**Worked example: volume per atom and density of crystals that contain oxygen**

The table below lists the calculated volume per atom and density of 9 crystals that contain oxygen, obtained with r2SCAN+D3(BJ) in the unnamed plane-wave code. The mean atomic mass is not a calculated result: it follows directly from the formula.

| crystal | volume per atom (Å³) | mean atomic mass (u) | density (g/cm³) |
|---|---|---|---|
| NiO (rock salt) | 9.1 | 37.3 | 6.80 |
| TiO (NiAs type) | 9.4 | 31.9 | 5.61 |
| MgO (WC type) | 9.5 | 20.2 | 3.52 |
| MnAl2O4 (spinel) | 9.7 | 24.7 | 4.22 |
| H2CO3 (Cmcm) | 9.8 | 10.3 | 1.75 |
| BaTiO3 (R3m) | 12.8 | 46.6 | 6.03 |
| SiO2 (P6_422) | 13.6 | 20.0 | 2.45 |
| CaO (rock salt) | 13.6 | 28.0 | 3.42 |
| SnO (P4/nmm) | 17.2 | 67.4 | 6.49 |

If the rows are compared pairwise, the one with the higher mean atomic mass usually also has the higher density. Against the tendency, BaTiO3 combines a higher mean atomic mass than NiO (46.6 u against 37.3 u) with a density that is lower (6.03 g/cm³ against 6.80 g/cm³). Comparing BaTiO3 with NiO, we see that BaTiO3 has the heavier atoms and yet the lower density. This follows from the room they take up, 12.8 Å³ per atom against 9.1 Å³, because density is mean atomic mass over volume per atom. Of all entries, NiO shows the highest density (6.80 g/cm³), while H2CO3 shows the lowest (1.75 g/cm³).